## Band gap and effective electron mass for a set of crystals of four elements

Below are the band gap and effective electron mass of 13 crystals of four elements. The values come from LDA calculations done in VASP, not from measurement. The crystal structures were relaxed beforehand with r2SCAN, a different method from the one used for these values.

<table>
<tr><th>crystal</th><th>band gap (eV)</th><th>electron mass (mₑ)</th></tr>
<tr><td>HfZn2SiO6 (R3)</td><td>3.44</td><td>0.37</td></tr>
<tr><td>Ba2CdGe2O7 (P-42_1m)</td><td>2.85</td><td>0.37</td></tr>
<tr><td>Ba2CaWO6 (I4/m)</td><td>2.75</td><td>0.79</td></tr>
<tr><td>La2Y2Sc2O9 (P3m1)</td><td>2.72</td><td>1.56</td></tr>
<tr><td>ZrSnPb2O6 (P4/mmm)</td><td>2.29</td><td>0.28</td></tr>
<tr><td>Mg2AlAgS4 (I-42m)</td><td>2.20</td><td>0.23</td></tr>
<tr><td>Zn4SiGeO8 (P3m1)</td><td>1.89</td><td>0.29</td></tr>
<tr><td>Cs2SnPbF6 (P4/mmm)</td><td>1.80</td><td>0.38</td></tr>
<tr><td>Al4GaAsP4 (R3m)</td><td>1.30</td><td>0.33</td></tr>
<tr><td>BaSrAs2O6 (Cm)</td><td>1.27</td><td>0.37</td></tr>
<tr><td>AgHgSI (Pmma)</td><td>1.06</td><td>0.23</td></tr>
<tr><td>CsCdBrCl2 (P4/mmm)</td><td>1.04</td><td>0.19</td></tr>
<tr><td>AlGaIn4N6 (Cm)</td><td>0.65</td><td>0.09</td></tr>
</table>

- The effective electron mass ranges from 0.09 mₑ for AlGaIn4N6 to 1.56 mₑ for La2Y2Sc2O9.
- In most cases, the crystal with the larger effective electron mass also has the larger band gap.
- Compare BaSrAs2O6 and ZrSnPb2O6: BaSrAs2O6 has a larger effective electron mass, 0.37 mₑ against 0.28 mₑ, and still its band gap of 1.27 eV is smaller than the 2.29 eV of ZrSnPb2O6.
- La2Y2Sc2O9 and HfZn2SiO6 are another exception. La2Y2Sc2O9 has the larger effective electron mass (1.56 mₑ against 0.37 mₑ), yet its band gap is smaller than that of HfZn2SiO6 (2.72 eV against 3.44 eV).

Not every crystal here is known to be makeable. Calculations of this kind cannot show that, and some of these crystals exist only on paper.